Crystals of space group Pmm2: transverse speed of sound and formation energy

For 13 crystals of space group Pmm2, this entry gives transverse speed of sound and formation energy as obtained from PBEsol calculations in VASP. The mean atomic mass is not a calculated result. It follows from the chemical formula.

```
crystal,transverse speed of sound (km/s),mean atomic mass (u),formation energy (eV/atom)
VMoN2,5.522,43.73,-0.994
TiAl3,4.471,32.20,-0.250
ZrHfTi2N4,4.327,52.68,-1.845
YScIn2N4,3.812,52.44,-0.894
Ta2WMoN4,3.675,87.21,-0.883
AlGa5As4P2,3.122,61.44,-0.354
BaTi2SnO6,2.903,44.78,-2.801
AlInAsP,2.856,61.92,-0.340
In4SbP2N,2.230,82.12,-0.014
MgPbTeSe,1.874,109.52,-0.646
Zn3HgTe2Se2,1.850,101.23,-0.411
Cd4TeSeS2,1.698,90.04,-0.521
Hg4TeSe3,1.326,145.86,-0.179
```

The mean atomic mass and the transverse speed of sound mostly move in opposite directions in this table. Compared with BaTi2SnO6, ZrHfTi2N4 has a higher mean atomic mass, 52.68 u against 44.78 u. Even so, its transverse speed of sound of 4.327 km/s is higher than that of BaTi2SnO6, 2.903 km/s.